Point defects in crystals that contain yttrium: maximum atomic spin moment and maximum gap near the Fermi level

For 10 point defects in crystals that contain yttrium, the maximum atomic spin moment and maximum gap near the Fermi level were calculated at the PBEsol level in Quantum ESPRESSO. The results are tabulated below.

| crystal | crystal structure | defect | max. spin moment of an atom (μB) | max. gap near the Fermi level (eV) |
|---|---|---|---|---|
| Y2Mn2O7 | Fd-3m | Y vacancy, cell of 43 atoms | 2.369 | 0.3 |
| YScO3 | R3c | Sc vacancy, cell of 29 atoms | 0.511 | 4.2 |
| Y2HfTiO7 | Cm | Li interstitial, cell of 34 atoms | 0.417 | 4.1 |
| YScTa2O8 | P2 | Sc-on-Ta antisite (site 2 of 2), cell of 24 atoms | 0.398 | 4.0 |
| YAl3N4 | Cm | 6.25% C | 0.396 | 1.6 |
| YInN2 | R-3m | Y vacancy, cell of 27 atoms | 0.278 | 1.6 |
| Y2TaNbO8 | P1 | P-doped, cell of 24 atoms | 0.213 | 1.0 |
| Y2Ge2O7 | C2/m | Ca-doped, cell of 33 atoms | 0.191 | 4.0 |
| LaYO3 | P-3m1 | 16.7% Ba | 0.120 | 4.0 |
| Y2O3 | Ia-3 | Li interstitial, cell of 41 atoms | 0.020 | 3.7 |

The upper end of the maximum gap near the Fermi level range was 4.2 eV, for the Sc vacancy in YScO3. The lower end was 0.3 eV, for the Y vacancy in Y2Mn2O7. The maximum atomic spin moment and the maximum gap near the Fermi level appeared unrelated for this set.